The table below lists the minimum direct gaps of 15 crystals of space group P-4m2, calculated at the WC level with FLEUR. The crystal structures used in these calculations had previously been relaxed at the PBE level. The mean atomic mass given in the table follows from the composition alone and does not depend on the calculations.

<table>
<tr><th>crystal</th><th>minimum direct gap (eV)</th><th>mean atomic mass (u)</th></tr>
<tr><td>Al4BiSb3</td><td>0.7</td><td>85</td></tr>
<tr><td>MgZn5O6</td><td>0.9</td><td>37</td></tr>
<tr><td>Zn2SeS</td><td>1.3</td><td>60</td></tr>
<tr><td>LuNbO4</td><td>1.9</td><td>55</td></tr>
<tr><td>YNbO4</td><td>2.1</td><td>41</td></tr>
<tr><td>ZrHfS4</td><td>0.8</td><td>66</td></tr>
<tr><td>CdZnS2</td><td>1.2</td><td>60</td></tr>
<tr><td>Al2SbAs</td><td>0.6</td><td>63</td></tr>
<tr><td>ZrSiO4</td><td>2.4</td><td>31</td></tr>
<tr><td>ScZnInC2</td><td>0.2</td><td>50</td></tr>
<tr><td>NbAlO4</td><td>2.2</td><td>31</td></tr>
<tr><td>Zn2TeSe</td><td>0.7</td><td>84</td></tr>
<tr><td>GaAlAs2</td><td>0.7</td><td>62</td></tr>
<tr><td>GaAlSb2</td><td>0.3</td><td>85</td></tr>
<tr><td>GaAlP2</td><td>1.6</td><td>40</td></tr>
</table>

The largest minimum direct gap in the table is found for ZrSiO4, at 2.4 eV, and the smallest for ScZnInC2, at 0.2 eV. The mean atomic mass tends to decrease as the minimum direct gap increases, so that crystals whose minimum direct gap is larger mostly show a lower mean atomic mass. For ZrHfS4 and ScZnInC2 the tendency does not hold. With 0.8 eV, the minimum direct gap of ZrHfS4 is larger than the 0.2 eV of ScZnInC2, yet its mean atomic mass, 66 u, is higher than 50 u. In the series GaAlP2 1.6 eV, GaAlAs2 0.7 eV, GaAlSb2 0.3 eV, in which a single element is replaced by the next one down its group, the minimum direct gap decreases at each step. The 3 crystals that contain niobium have a mean minimum direct gap of 2.1 eV, while the remaining ones average 0.9 eV.